## Calculated band gap, formation energy and mean nearest-neighbour distance for crystals that contain potassium

In this experiment 18 crystals that contain potassium were calculated with SCAN in VASP, and their band gap, formation energy and mean nearest-neighbour distance are set out below.

```
crystal,structure,band gap (eV),formation energy (eV/atom),mean nearest-neighbour distance (Å)
KAlF4,I-4m2,7.462,-3.54,1.8620
KLaTi2O6,Amm2,2.323,-3.45,2.0818
KLuZr2O6,Pmm2,4.158,-3.45,2.0923
KScZr2O6,Pmm2,3.453,-3.38,2.0955
KScSiO4,P6_3,4.743,-3.15,1.8485
KAlSiO4,P6_3,5.173,-3.10,1.8237
KNaNb2O6,Pmm2,2.356,-2.69,2.0549
KLaSn2O6,P4/mmm,2.194,-2.44,2.1811
K2PtF6,P-3m1,3.225,-2.41,2.1272
K2MgO2,Immm,1.469,-1.76,2.2621
K2SnCl6,P2_1/c,3.393,-1.70,2.6058
KAgCl2,P-3m1,3.118,-1.37,2.8674
KNa3O2,Pn-3m,1.975,-1.28,2.5132
K2PdO2,Immm,1.846,-1.25,2.2674
K2PtI3Br,Amm2,1.482,-1.22,2.7861
K3SbTe4,I-43m,0.552,-0.77,3.0331
KB3H3,Fm-3m,5.274,-0.35,1.4707
KGaHg2,F-43m,0.000,-0.02,3.2236
```

The largest band gap belongs to KAlF4 (7.462 eV) and the smallest to KGaHg2 (0.000 eV). The mean nearest-neighbour distance and the band gap broadly run against each other: crystals whose mean nearest-neighbour distance is larger mostly have a smaller band gap. A departure from this is found for KAgCl2 and K2MgO2. Although the mean nearest-neighbour distance of KAgCl2 is larger (2.8674 Å versus 2.2621 Å), its band gap is larger (3.118 eV versus 1.469 eV). Whether all of these crystals can actually be made is not established by calculations of this kind, and some exist only as theoretical structures.